The following table contains calculated values of volume per atom, density, bulk modulus and elastic constant C33 for 12 crystals that contain oxygen. The calculations were carried out in SIESTA with vdW-DF-C09.

```
crystal    structure  volume per atom (Å³)  density (g/cm³)  bulk modulus (GPa)  C33 (GPa)
SnPbO2        P4/nmm                19.048             7.80                  35      26.50
CdH2O2         P-3m1                 9.527             5.10                  62      71.86
NiH2O2         P-3m1                 7.197             4.28                  87     102.73
HfCdMoO6        P312                12.561             7.09                 135     133.20
In2O3          P-3m1                12.533             7.36                 154     148.91
Ba2CaMoO6       I4/m                14.596             5.76                 123     232.60
ScAlIn2O6         R3                11.494             5.74                 177     234.33
Li2VSbO6         R-3                 9.934             4.72                 154     248.64
Sr2SiO4       I4/mmm                12.003             5.28                 141     263.27
HfTiPb2O6     P4/mmm                13.076             9.36                 185     331.51
SiO2        I4_1/amd                 8.760             3.80                 228     338.85
LaScO3         P-6m2                18.460             4.17                 115     346.49
```

A higher bulk modulus mostly goes with a higher elastic constant C33 in this table, but not in every case. An exception to this tendency is formed by ScAlIn2O6 and LaScO3. The bulk modulus of ScAlIn2O6 is higher (177 GPa against 115 GPa), yet its elastic constant C33 (234.33 GPa) is lower than that of LaScO3 (346.49 GPa).